## Results for crystals of space group Imm2: band gap, minimum optical phonon frequency and density

The band gap, minimum optical phonon frequency and density of 11 crystals of space group Imm2 are listed below. They were computed with VASP, using PBE.

| crystal | band gap (eV) | min. optical phonon at Γ (cm⁻¹) | density (g/cm³) |
|---|---|---|---|
| YAlGaN3 | 1.368 | -220.69 | 5.6 |
| Hg5Te3Se2 | 0.000 | 16.79 | 7.5 |
| Zn4HgTe5 | 0.529 | 26.40 | 5.9 |
| In2Se3 | 0.218 | 28.82 | 5.0 |
| Ga4InSb2As3 | 0.000 | 39.09 | 5.2 |
| Ga2SbAs2P | 0.000 | 42.15 | 4.6 |
| Ga2InSb3 | 0.000 | 44.46 | 5.3 |
| Ga5Sb2As2P | 0.000 | 51.07 | 5.0 |
| Ga3In2P5 | 0.889 | 59.41 | 4.3 |
| Ga4InP5 | 1.186 | 67.55 | 4.2 |
| Al5P4N | 0.613 | 109.45 | 2.5 |

Crystals with a higher minimum optical phonon frequency mostly have a lower density. There are exceptions. Ga2InSb3 and In2Se3 go against this tendency. The minimum optical phonon frequency of Ga2InSb3 is higher, 44.46 cm⁻¹ against 28.82 cm⁻¹. Yet its density is higher, 5.3 g/cm³ against 5.0 g/cm³. The minimum optical phonon frequency ranges from -220.69 cm⁻¹ for YAlGaN3 to 109.45 cm⁻¹ for Al5P4N. The minimum optical phonon frequency averages 65.93 cm⁻¹ over the 5 crystals that contain phosphorus. Over the rest it averages -10.85 cm⁻¹.

With PBE, band gaps usually come out smaller than in measurement. As is usual for PBE, the volumes are likely slightly too large and the densities slightly too low. Negative values in the table denote imaginary frequencies. An imaginary frequency means that the structure is not stable in this form.